Films with (001) faces, calculated work function and density of states near the Fermi level

For 7 films with (001) faces, work function and density of states near the Fermi level were calculated with AM05 using Quantum ESPRESSO 7.5. The results are tabulated below. Before the calculations, each structure was relaxed with PBEsol.

```
crystal	crystal structure	film	work function (eV)	DOS within 0.2 eV of the Fermi level (states/eV per atom)
HfN(001)	rock salt	4.5 Å	2.957	0.47
VO2(001)	rutile	5.6 Å	4.650	0.51
CsSi(001)	Cmcm	9.7 Å	1.768	0.67
Ta(001)	bcc	6.6 Å	3.775	1.25
Ag2Au3(001)	–	7 Å, Ag at the surface	4.199	0.27
VNiPt(001)	C2/c	6.4 Å	5.041	0.92
WSi2(001)	I4/mmm	11.7 Å	4.430	0.51
```

The density of states near the Fermi level ranges from 0.27 states/eV per atom for Ag2Au3(001) to 1.25 states/eV per atom for Ta(001). Across these crystals, the density of states near the Fermi level gives no clear indication of the work function.